# Distance to the site's neighbours, change in volume per atom and maximum gap near the Fermi level for point defects in crystals that contain bismuth

The following 16 point defects in crystals that contain bismuth are listed with their distance to the site's neighbours, change in volume per atom and maximum gap near the Fermi level, as calculated in the unnamed plane-wave code with PBEsol.

| crystal | crystal structure | defect | mean distance to neighbours (Å) | change in volume (%) | max. gap near the Fermi level (eV) |
|---|---|---|---|---|---|
| In2Ag3BiO6 | C2/m | Al-doped, cell of 36 atoms | 1.9644 | -3.1 | 1.857 |
| Bi2O3 | P31c | Sb-doped, cell of 40 atoms | 2.0150 | -0.4 | 1.571 |
| NaTi2BiO6 | R3 | Sb-doped, cell of 40 atoms | 2.0244 | 1.9 | 2.178 |
| BiFeO3 | R3c | Pt-doped, cell of 40 atoms | 2.0380 | 1.0 | 0.572 |
| Li7BiO6 | R3 | N-doped, cell of 28 atoms | 2.0892 | 1.5 | 2.746 |
| Ti4Bi2O11 | C2/m | In-doped, cell of 34 atoms | 2.1424 | 2.6 | 2.505 |
| Bi2SeO2 | I4/mmm | 25% In | 2.2170 | 2.5 | 1.059 |
| BiVO4 | I4_1/a | 6.25% Cl | 2.3326 | 5.8 | 1.785 |
| AlBiO3 | R3c | 25% Sb | 2.3481 | 0.4 | 2.674 |
| YCd2BiBr2O4 | Pm | 25% S | 2.5040 | -2.7 | 2.441 |
| SrBi2O6 | P-31m | S-doped, cell of 27 atoms | 2.5275 | 3.1 | 0.686 |
| AgMo2BiO8 | I-4 | Pb-doped, cell of 48 atoms | 2.5448 | 1.7 | 1.959 |
| VFeBi | half-Heusler | Ta-doped, cell of 24 atoms | 2.5621 | 1.1 | 0.285 |
| Cu2BiSbS4 | Pmn2_1 | Pb-doped, cell of 32 atoms | 2.7476 | 1.2 | 0.418 |
| Bi2Sb4Te7Se2 | P1 | Ge-doped, cell of 30 atoms | 2.9379 | -2.9 | 0.232 |
| SrBiClO2 | Cmcm | 16.7% Se | 3.5493 | 0.4 | 2.877 |

SrBiClO2 with 16.7% Se has the largest distance to the site's neighbours in the table (3.5493 Å), Al-doped In2Ag3BiO6 the smallest (1.9644 Å). In this table, maximum gap near the Fermi level does not follow distance to the site's neighbours in any clear way. Sb-doped NaTi2BiO6 and Pt-doped BiFeO3 have nearly the same distance to the site's neighbours (2.0244 Å and 2.0380 Å) but clearly different maximum gaps near the Fermi level (2.178 eV and 0.572 eV).